Table of mean nearest-neighbour distance, energy above the bulk and layer spacing for sheets that contain cadmium

The table lists 9 sheets that contain cadmium together with their mean nearest-neighbour distance, energy above the bulk and layer spacing. All values were calculated with PET-MAD-S 1.6+D3(BJ) in UPET 0.3.1.

| crystal | form | mean nearest-neighbour distance (Å) | energy above the bulk (J/m²) | layer spacing (Å) |
|---|---|---|---|---|
| TiCdCl6 | 2 layers | 2.382 | 0.211 | 5.80 |
| CdBr2 | 3 layers | 2.781 | 0.248 | 6.31 |
| CdBiClO2 | 2 layers | 2.218 | 1.007 | 5.92 |
| CdHgPCl | 2 layers | 2.533 | 0.294 | 6.95 |
| CaCdI4 | 3 layers | 3.032 | 0.202 | 6.95 |
| AlInCdS4 | 2 layers | 2.369 | 0.275 | 12.46 |
| Cd2SbPS6 | 2 layers | 2.291 | 0.309 | 6.61 |
| CdPb3O4 | 2 layers | 2.284 | 0.443 | 8.92 |
| CdCl2 | 2 layers | 2.639 | 0.234 | 5.87 |

Compare any two crystals in the table. In most cases, the one with the higher energy above the bulk has the smaller mean nearest-neighbour distance. An example against the trend is CdBr2 compared with TiCdCl6. With 0.248 J/m² against 0.211 J/m², CdBr2 has the higher energy above the bulk. Its mean nearest-neighbour distance, however, is larger: 2.781 Å against 2.382 Å. Look at the column for the mean nearest-neighbour distance. Its largest entry, 3.032 Å, is that of CaCdI4. Its smallest entry, 2.218 Å, is that of CdBiClO2.